## Computed ionisation energy and mean nearest-neighbour distance for films that contain titanium

We calculated the ionisation energy and mean nearest-neighbour distance of 10 films that contain titanium with PBEsol as implemented in VASP, and the table that follows reports the values obtained.

```
crystal            crystal structure                    film  ionisation energy (eV)  mean nearest-neighbour distance (Å)
BaSrTiSnO6(100)                  I-4                   5.7 Å                     5.1                                2.018
HfTiO4(001)                     P2/c                  10.1 Å                     6.1                                1.940
Li2TiO3(010)                    C2/c                   4.3 Å                     6.1                                1.903
Sr2HfTiO6(100)                  I4/m                   8.4 Å                     6.1                                2.038
TiRhAs(110)             half-Heusler                  10.3 Å                     4.2                                2.458
MgTiNi2Bi2(11-20)                R3m                   8.6 Å                     4.2                                2.505
MgTi2O5(001)                    Cmcm                  10.0 Å                     6.1                                1.841
TiSiO4(001)                     P2_1                   4.8 Å                     6.3                                1.650
Hf2TiO6(010)                       –  8 Å, Ti at the surface                     4.8                                1.942
Ti2Rh2AsP(110)                     –   8 Å, P at the surface                     4.0                                2.421
```

A general tendency emerges from the data, in that a smaller mean nearest-neighbour distance is usually found in crystals with a higher ionisation energy. An exception to the trend appears when Sr2HfTiO6(100) is compared with Hf2TiO6(010). The ionisation energy of Sr2HfTiO6(100), 6.1 eV, is higher than that of Hf2TiO6(010), 4.8 eV, and still its mean nearest-neighbour distance is larger, 2.038 Å against 1.942 Å.